Crystals of two elements: formation energy, mean nearest-neighbour distance and density

This table collects calculated formation energy, mean nearest-neighbour distance and density for 7 crystals of two elements. The calculations were carried out in Quantum ESPRESSO with vdW-DF-cx. The mean atomic mass in the table is not a calculated result, as it follows directly from the chemical formula.

| crystal | formation energy (eV/atom) | mean nearest-neighbour distance (Å) | density (g/cm³) | mean atomic mass (u) |
|---|---|---|---|---|
| BAs (P6_3/mmc) | 0.447 | 1.95 | 3.97 | 42.87 |
| MoB2 (P6/mmm) | -0.324 | 1.96 | 7.51 | 39.19 |
| GaS (rock salt) | -0.534 | 2.60 | 4.80 | 50.89 |
| GaS (R-3m) | -0.721 | 2.34 | 3.93 | 50.89 |
| VB2 (P6/mmm) | -0.784 | 1.91 | 5.22 | 24.19 |
| HfB2 (P6/mmm) | -1.092 | 2.04 | 11.36 | 66.70 |
| BN (P-6m2) | -1.340 | 1.45 | 2.36 | 12.41 |

Broadly speaking, the mean atomic mass and the mean nearest-neighbour distance rise together, though there are some exceptions. One exception concerns HfB2 and GaS (rock salt). The mean atomic mass is higher for HfB2 (66.70 u) than for GaS (rock salt) (50.89 u), while the mean nearest-neighbour distance of HfB2, at 2.04 Å, is smaller than that of GaS (rock salt), at 2.60 Å. Looking at the mean nearest-neighbour distance, the two ends of the range are GaS (rock salt) at 2.60 Å and BN at 1.45 Å.